**Calculated net spin moment per atom and volume per atom of crystals that contain magnesium**

Using PBE+U as implemented in VASP 6.6.1, the net spin moment per atom and volume per atom were calculated for 9 crystals that contain magnesium. The results are shown below.

```
crystal       structure  net moment per atom (μB)  volume per atom (Å³)
Mg2CrNO6           Cmcm                      0.00                  11.6
Mg2MnGaO5          Ima2                      0.00                  10.8
Ba3MgV2O9         P-3m1                      0.00                  13.0
Mg2MnP2O8        P2_1/c                      0.00                  13.2
Mg3NiRhO6          R-3c                      0.09                  11.3
MgCrAu2F7          Imma                      0.27                  14.6
Mg2FeIrO6        P2_1/c                      0.30                  10.3
MgTa2Ni2O8         C2/c                      0.31                  11.3
Gd2Mg9Zn8Os4      I-42m                      0.65                  20.1
```

If we sort the crystals by net spin moment per atom, the volume per atom goes up and down without a clear pattern.